### Calculated outward shift of the neighbours, maximum shift of a host atom and maximum atomic spin moment for point defects in crystals that contain manganese

Each row holds one of 8 point defects in crystals that contain manganese, with its outward shift of the neighbours, maximum shift of a host atom and maximum atomic spin moment as calculated by PBEsol in GPAW 26.7.0.

| crystal | crystal structure | defect | mean outward shift of neighbours (Å) | max. shift of a host atom (Å) | max. spin moment of an atom (μB) |
|---|---|---|---|---|---|
| MnGaCo2 | Heusler | Co vacancy, cell of 31 atoms | −0.092 | 0.1 | 2.7 |
| Mn2MoSi | Heusler | Mn-on-Si antisite, cell of 32 atoms | −0.002 | 0.0 | 1.3 |
| NaMnAs | P4/nmm | Na-on-As antisite, cell of 24 atoms | −0.069 | 0.3 | 3.3 |
| MnGa4 | Im-3m | Mn-on-Ga antisite, cell of 30 atoms | 0.059 | 0.2 | 3.0 |
| MnBi2Te4 | – | Te-on-Bi antisite, sheet, cell of 28 atoms | 0.148 | 1.1 | 4.0 |
| Mn3Ga | I4/mmm | Mn vacancy (site 1 of 2), cell of 31 atoms | −0.019 | 0.1 | 2.6 |
| MnAlGe | P4/nmm | Ge vacancy, cell of 23 atoms | −0.087 | 0.2 | 2.0 |
| MnFe3F8 | Cmmm | Fe vacancy (site 1 of 2), cell of 23 atoms | 0.203 | 0.3 | 4.5 |

The Mn-on-Si antisite in Mn2MoSi shows the smallest maximum atomic spin moment (1.3 μB), while the Fe vacancy in MnFe3F8 shows the largest (4.5 μB). As a rule, though not without exceptions, the maximum atomic spin moment is larger where the maximum shift of a host atom is larger. The Ge vacancy in MnAlGe and the Co vacancy in MnGaCo2 run against this tendency: the Ge vacancy in MnAlGe has the larger maximum shift of a host atom (0.2 Å against 0.1 Å), yet its maximum atomic spin moment is smaller (2.0 μB against 2.7 μB).